The table lists formation energy, Young's modulus and mean nearest-neighbour distance for 13 crystals of space group Pmm2, calculated with PBEsol in VASP. The mean atomic mass depends only on the formula of a crystal and is therefore not part of the calculated results.

| crystal | mean atomic mass (u) | formation energy (eV/atom) | Young's modulus (GPa) | mean nearest-neighbour distance (Å) |
|---|---|---|---|---|
| SiGe2Pb | 95.1 | 0.24 | 80.37 | 2.51 |
| AlBSbAs | 58.6 | 0.19 | 119.21 | 2.29 |
| NiRu3 | 90.5 | 0.09 | 394.91 | 2.57 |
| Al3GaBiSb3 | 90.6 | -0.05 | 70.60 | 2.67 |
| MnFe3 | 55.6 | -0.05 | 492.26 | 2.38 |
| TlCuSeS | 94.7 | -0.22 | 53.34 | 2.39 |
| BeCd2HgTe4 | 118.1 | -0.28 | 46.45 | 2.63 |
| ZnHgTeSe | 118.1 | -0.32 | 48.94 | 2.57 |
| Al3Ir | 68.3 | -0.45 | 132.03 | 2.65 |
| Ta2WMoP4 | 95.7 | -0.80 | 350.58 | 2.47 |
| ScAuTeS | 100.4 | -0.91 | 70.01 | 2.54 |
| TaNbN2 | 75.5 | -1.37 | 593.04 | 2.21 |
| YAgSO | 61.2 | -1.69 | 96.40 | 2.29 |

On the whole, Young's modulus and mean atomic mass move in opposite directions here: where the Young's modulus is higher, the mean atomic mass is mostly lower. The comparison of NiRu3 with AlBSbAs runs against the tendency: the Young's modulus of NiRu3 is higher (394.91 GPa against 119.21 GPa), whereas its mean atomic mass is higher (90.5 u against 58.6 u). Among the 3 crystals that contain tellurium, the Young's modulus averages 55.13 GPa. For the remaining crystals, the average is 238.27 GPa.